### Calculated band gaps of crystals that contain nitrogen

We calculate the band gaps of 7 crystals that contain nitrogen. We use WC and run the calculations in FLEUR MaX-R8.1. The table below shows the results. The geometries are those relaxed with PBEsol, not with the method used for the values. The column of mean atomic mass needs no calculation. The formula determines it. As a rule, WC underestimates band gaps compared with measurement. These results say nothing about whether each crystal can be made. Some of the crystals exist only on paper.

```
crystal            mean atomic mass (u)  band gap (eV)
YAl2InN4 (P3m1)                    39.2            1.3
Al2InN3 (Immm)                     35.1            2.5
Sc2InN3 (Immm)                     41.1            1.1
TaMo5N6 (C2/m)                     62.1            0.0
Zr2HfNbN4 (P-6m2)                  63.7            0.0
Y2ScAlGaN5 (Cm)                    39.0            0.9
TaRuCN (R3m)                       77.0            0.2
```

- The mean band gap is 1.6 eV for the 3 crystals that contain indium and 0.3 eV for all others.
- The mean atomic mass and the band gap tend to move in opposite directions. A higher mean atomic mass usually goes with a smaller band gap.
- An exception is TaRuCN against TaMo5N6. Its mean atomic mass is higher (77.0 u against 62.1 u), yet its band gap is larger (0.2 eV against 0.0 eV).